# Lattice parameter a and density for a set of crystals of space group F-43m that contain oxygen

The table lists the lattice parameter a and density of 9 crystals of space group F-43m that contain oxygen, calculated with CHGNet 0.3.0 in the chgnet package.

\begin{tabular}{lrr}
\hline
crystal & a (Å) & density (g/cm³) \\
\hline
TiSiO4 & 7.939 & 1.86 \\
SrCaNbFeO6 & 7.999 & 4.83 \\
MgZnAl4O8 & 8.171 & 3.96 \\
SrCaFeBiO6 & 8.174 & 5.94 \\
BaSrZrTiO6 & 8.213 & 5.52 \\
HfSiO4 & 8.238 & 3.21 \\
TiNi4SiO8 & 8.292 & 5.11 \\
MgCdCo4O8 & 8.366 & 5.68 \\
BaSrZrHfO6 & 8.401 & 6.62 \\
\hline
\end{tabular}

Crystals with a larger lattice parameter a mostly have a higher density as well. The trend fails for TiNi4SiO8 against SrCaFeBiO6. With the larger lattice parameter a (8.292 Å against 8.174 Å), TiNi4SiO8 has the lower density (5.11 g/cm³ against 5.94 g/cm³). The lattice parameter a hardly separates MgZnAl4O8 (8.171 Å) from SrCaFeBiO6 (8.174 Å), but the density does: 3.96 g/cm³ against 5.94 g/cm³. At the extremes of lattice parameter a stand BaSrZrHfO6 with 8.401 Å and TiSiO4 with 7.939 Å.